The table covers 15 crystals that contain niobium. Their mean nearest-neighbour distance and formation energy were not measured but calculated, using r2SCAN as implemented in VASP 6.6.1. Unlike the other columns, the mean atomic mass came directly from the formula of each crystal.

| crystal | structure | mean atomic mass (u) | mean nearest-neighbour distance (Å) | formation energy (eV/atom) |
|---|---|---|---|---|
| Nb2SbAsO10 | Pm | 38.7 | 1.86 | -2.02 |
| YNbO4 | P2_1/c | 41.0 | 2.01 | -3.41 |
| Nb2GaInO8 | P2 | 41.5 | 1.94 | -2.57 |
| TaNbO5 | Pm | 50.6 | 1.93 | -3.01 |
| TaNb2Al9 | Immm | 50.8 | 2.71 | -0.45 |
| SrLaNb2O6 | I-42m | 50.8 | 2.16 | -3.11 |
| ZrNbN2 | Imma | 53.0 | 2.24 | -1.57 |
| Nb6SiC2N3 | Amm2 | 54.3 | 2.26 | -0.63 |
| Nb2WMoSi8 | Cmm2 | 57.5 | 2.63 | -0.40 |
| NbAl9W2 | P-1 | 58.6 | 2.65 | -0.27 |
| TaNbVCN2 | Amm2 | 60.8 | 2.07 | -0.94 |
| Ta3Nb4VN8 | Cm | 67.3 | 2.19 | -1.35 |
| Nb2CrMo3 | R-3m | 87.6 | 2.69 | 0.13 |
| TaNb2MoAs8 | Pm | 88.5 | 2.60 | -0.50 |
| NbW7 | P-4m2 | 172.5 | 2.61 | 0.09 |

Where the mean nearest-neighbour distance was larger, the formation energy was mostly higher too. YNbO4 and Nb2SbAsO10 did not fit this. The mean nearest-neighbour distance of YNbO4 was larger (2.01 Å against 1.86 Å), but its formation energy, -3.41 eV/atom, was lower than the -2.02 eV/atom of Nb2SbAsO10. Another exception was found for TaNb2Al9, which had a larger mean nearest-neighbour distance than NbW7 (2.71 Å and 2.61 Å) but a formation energy that was lower (-0.45 eV/atom and 0.09 eV/atom). SrLaNb2O6 and Ta3Nb4VN8 had nearly the same mean nearest-neighbour distance (2.16 Å and 2.19 Å) but clearly different formation energies (-3.11 eV/atom and -1.35 eV/atom). The mean nearest-neighbour distance ranged from 1.86 Å for Nb2SbAsO10 to 2.71 Å for TaNb2Al9.